Outward shift of the neighbours and maximum shift of a host atom of point defects in crystals that contain rhodium

For 12 point defects in crystals that contain rhodium, outward shift of the neighbours and maximum shift of a host atom were calculated with PET-OMAD-S, using UPET. The table gives the results.

<table>
<tr><th>crystal</th><th>crystal structure</th><th>defect</th><th>mean outward shift of neighbours (Å)</th><th>max. shift of a host atom (Å)</th></tr>
<tr><td>CuRh2S4</td><td>spinel</td><td>S vacancy, cell of 27 atoms</td><td>0.128</td><td>0.53</td></tr>
<tr><td>LaRhGe3</td><td>Fmm2</td><td>Ge-on-Rh antisite, +1.2% biaxial strain in the (110) plane, cell of 25 atoms</td><td>0.121</td><td>0.20</td></tr>
<tr><td>ScRh3B</td><td>Pm-3m</td><td>Sc-on-Rh antisite, cell of 40 atoms</td><td>0.121</td><td>0.16</td></tr>
<tr><td>Zr2Rh</td><td>I4/mcm</td><td>Zr-on-Rh antisite, cell of 24 atoms</td><td>0.082</td><td>0.09</td></tr>
<tr><td>Cd2Rh</td><td>P4/mmm</td><td>Cd-on-Rh antisite, −0.8% biaxial strain in the (001) plane, cell of 24 atoms</td><td>0.045</td><td>0.07</td></tr>
<tr><td>LaRhSi3</td><td>I4mm</td><td>Rh-on-Si antisite (5-fold site), cell of 25 atoms</td><td>0.024</td><td>0.06</td></tr>
<tr><td>CuRh2N2Cl2</td><td>R3m</td><td>Rh-on-Cu antisite (3-fold site), cell of 28 atoms</td><td>0.017</td><td>0.17</td></tr>
<tr><td>CaRh2B2</td><td>Fddd</td><td>Ca vacancy, cell of 29 atoms</td><td>0.014</td><td>0.08</td></tr>
<tr><td>Al6NiRh2Ru3</td><td>Immm</td><td>Al vacancy (next to 2 Ni, 2 Rh and 4 Ru), cell of 23 atoms</td><td>-0.011</td><td>0.05</td></tr>
<tr><td>LiHf2InRh4</td><td>R-3m</td><td>Hf-on-Li antisite, cell of 32 atoms</td><td>-0.012</td><td>0.08</td></tr>
<tr><td>Al4RhRu3</td><td>Im-3m</td><td>Al vacancy, cell of 31 atoms</td><td>-0.013</td><td>0.02</td></tr>
<tr><td>Pt5Rh3</td><td>I4/mmm</td><td>Pt vacancy (next to 6 Pt and 6 Rh), cell of 31 atoms</td><td>-0.053</td><td>0.07</td></tr>
</table>

The S vacancy in CuRh2S4 has the largest maximum shift of a host atom in the table, 0.53 Å. The Al vacancy in Al4RhRu3 has the smallest, 0.02 Å. Sorting by outward shift of the neighbours brings out a trend. A larger outward shift of the neighbours generally means a larger maximum shift of a host atom. The Rh-on-Si antisite in LaRhSi3 and the Hf-on-Li antisite in LiHf2InRh4 go against this. The Rh-on-Si antisite in LaRhSi3 has the larger outward shift of the neighbours (0.024 Å against -0.012 Å), yet its maximum shift of a host atom is smaller: 0.06 Å against 0.08 Å.